Calculated estimated Vickers hardness and longitudinal speed of sound of crystals of space group P-4m2

The following table holds calculated estimated Vickers hardness and longitudinal speed of sound for 16 crystals of space group P-4m2. We run all calculations with MACE-MPA-0 in MACE 0.3.16.

```
crystal     estimated Vickers hardness (GPa)  longitudinal speed of sound (km/s)
GaInSb2                                    3                                3.68
B2AsP                                     14                                8.29
Al2PN                                      8                                8.41
InBP2                                      3                                5.06
Ga2SbAs                                    4                                4.09
AlInAs2                                    4                                4.64
GaInAs2                                    4                                4.13
GaInN2                                     9                                5.57
GaBP2                                      8                                6.56
AlGaIn2Sb4                                 3                                3.76
In2SbAs                                    3                                3.61
In2PN                                      4                                4.49
InAlSb2                                    3                                3.87
GaInP2                                     5                                5.34
Ga2PN                                      5                                5.18
AlGaInSb3                                  3                                3.91
```

The table shows a tendency for estimated Vickers hardness and longitudinal speed of sound to rise together. One departure is seen for Ga2SbAs, whose estimated Vickers hardness of 4 GPa is higher than the 3 GPa of InBP2, while its longitudinal speed of sound of 4.09 km/s is lower than the 5.06 km/s of InBP2. Of all crystals in the table, Al2PN has the highest longitudinal speed of sound (8.41 km/s) and In2SbAs the lowest (3.61 km/s). A mean longitudinal speed of sound of 4.37 km/s holds for the 11 crystals that contain indium, against 6.51 km/s for the remaining ones.